Crystals of two elements: density of states near the Fermi level, density and volume per atom

This table holds calculated density of states near the Fermi level, density and volume per atom for 11 crystals of two elements. The method was LDA, and the unnamed program. The column for mean atomic mass is obtained from the formula of each crystal and not from the calculations.

```
crystal   structure  DOS within 0.2 eV of the Fermi level (states/eV per atom)  density (g/cm³)  volume per atom (Å³)  mean atomic mass (u)
SrAu5        P6/mmm                                                        0.4           14.794                  20.1                178.75
RbAu5        P6/mmm                                                        0.2           14.397                  20.6                178.39
Ir5Ru          C2/m                                                        0.8           21.449                  13.7                177.03
Ta8Cr        I4/mmm                                                        1.2           16.727                  16.5                166.62
Pt2Si        I4/mmm                                                        0.2           15.415                  15.0                139.41
Mn3Ir      P6_3/mmc                                                        1.0           13.450                  11.0                 89.26
CoAg           R-3m                                                        1.2           10.493                  13.2                 83.40
GaCu3    Cu3Au type                                                        0.3            9.340                  11.6                 65.09
FeSi      CsCl type                                                        0.4            7.016                   9.9                 41.97
NiO        P6_3/mmc                                                        0.9            6.460                   9.6                 37.35
SiC             R3m                                                        0.1            3.204                  10.4                 20.05
```

A larger volume per atom mostly goes together with a higher mean atomic mass in this table. Compared with SrAu5, RbAu5 has a larger volume per atom, 20.6 Å³ against 20.1 Å³. Its mean atomic mass, however, is lower: 178.39 u against 178.75 u. The largest volume per atom in the table is that of RbAu5, at 20.6 Å³, and the smallest is that of NiO, at 9.6 Å³.